This table gives the density of states near the Fermi level, work function and mean nearest-neighbour distance of 9 films that contain zirconium, as obtained from PBEsol calculations carried out in GPAW 26.7.0.

```
crystal         crystal structure                     film  DOS within 0.2 eV of the Fermi level (states/eV per atom)  work function (eV)  mean nearest-neighbour distance (Å)
ZrTiMo2C4(010)               C2/m                    4.6 Å                                                        0.4                 4.0                                2.073
Zr2Hf3C5(001)                   –  12 Å, Zr at the surface                                                        0.2                 4.1                                2.273
Zr2TiN3(001)                 Immm                    4.7 Å                                                        0.7                 3.1                                2.144
ZrHf2C3(001)                 Immm                    4.9 Å                                                        0.5                 3.7                                2.262
ZrCuSiAs(100)              P4/nmm                    7.3 Å                                                        0.5                 4.6                                2.484
ZrAg(100)                  P4/nmm                    5.2 Å                                                        0.9                 3.6                                2.864
Zr2Ni(101)                 I4/mcm                    4.0 Å                                                        1.2                 3.6                                2.491
ZrNi(001)                    Cmcm                    8.0 Å                                                        0.9                 4.0                                2.540
ZrHfAu4(100)                 C2/m                   17.4 Å                                                        0.8                 5.3                                2.867
```

In most cases, a higher density of states near the Fermi level goes together with a larger mean nearest-neighbour distance. Zr2Ni(101) is an exception to this trend: its density of states near the Fermi level is higher than that of ZrHfAu4(100) (1.2 states/eV per atom against 0.8 states/eV per atom), yet its mean nearest-neighbour distance is smaller (2.491 Å against 2.867 Å). The density of states near the Fermi level is highest for Zr2Ni(101) (1.2 states/eV per atom) and lowest for Zr2Hf3C5(001) (0.2 states/eV per atom).